We calculated the mean nearest-neighbour distance and density of 7 crystals that contain germanium with optB86b-vdW, using VASP, and collected the results in the table below. Unlike the other columns, the mean atomic mass is simply worked out from the formula.

\begin{tabular}{lrrrr}
\hline
crystal & structure & mean nearest-neighbour distance (Å) & density (g/cm³) & mean atomic mass (u) \\
\hline
Si3Ge & C2/m & 2.3734 & 3.091 & 39 \\
Ba2HfGeO6 & P4/mmm & 2.1505 & 7.697 & 62 \\
GePbAs2 & I-42d & 2.6032 & 6.838 & 107 \\
GeSb2Te4 & R3m & 2.9866 & 6.207 & 118 \\
Ga2Ge2Te5 & P-3m1 & 2.8446 & 6.289 & 103 \\
GeBi2Te2Se2 & I-4m2 & 2.9700 & 6.894 & 129 \\
Sc2Ge2Te5 & P-3m1 & 2.9179 & 5.644 & 97 \\
\hline
\end{tabular}

As a rule of thumb for this table, the larger the mean nearest-neighbour distance, the higher the mean atomic mass, although the trend is not strict. The trend does not hold for Sc2Ge2Te5 and GePbAs2. The mean nearest-neighbour distance is 2.9179 Å for Sc2Ge2Te5 and 2.6032 Å for GePbAs2, while the mean atomic mass is 97 u for Sc2Ge2Te5, which is lower than the 107 u of GePbAs2. For the mean nearest-neighbour distance, the range runs from 2.1505 Å for Ba2HfGeO6 up to 2.9866 Å for GeSb2Te4.